## Calculated minimum direct gaps of crystals of space group R3

The following table contains minimum direct gaps for 12 crystals of space group R3. The values were calculated with VASP 6.6.1 at the r2SCAN level. The calculations were performed on structures previously relaxed at the PBE level. No calculation is required for the mean atomic mass, which is determined by the formula.

| crystal | mean atomic mass (u) | minimum direct gap (eV) |
|---|---|---|
| Mg2TiGeO6 | 27 | 3.7 |
| Li2TaAsO6 | 37 | 3.5 |
| Li2NbSbO6 | 32 | 3.4 |
| Si5SnC6 | 28 | 3.0 |
| MgSO | 24 | 2.5 |
| ZrMn2SnO6 | 42 | 2.0 |
| HfMn2SnO6 | 50 | 1.9 |
| MgSeO | 40 | 1.8 |
| GaIn3O6 | 51 | 1.8 |
| BaHfFe2O6 | 52 | 1.7 |
| Cd2GeSnO6 | 51 | 1.2 |
| MgTeO | 56 | 0.7 |

Where the minimum direct gap is larger, the mean atomic mass is, as a rule, lower. An exception is formed by Li2TaAsO6 and MgSO: the minimum direct gap of Li2TaAsO6 (3.5 eV) is larger than that of MgSO (2.5 eV), yet its mean atomic mass (37 u) is higher than that of MgSO (24 u). A steady fall of the minimum direct gap is observed down the group in the series MgSO 2.5 eV, MgSeO 1.8 eV, MgTeO 0.7 eV, in which only one element is changed. Of all entries, the minimum direct gap is largest for Mg2TiGeO6 (3.7 eV) and smallest for MgTeO (0.7 eV).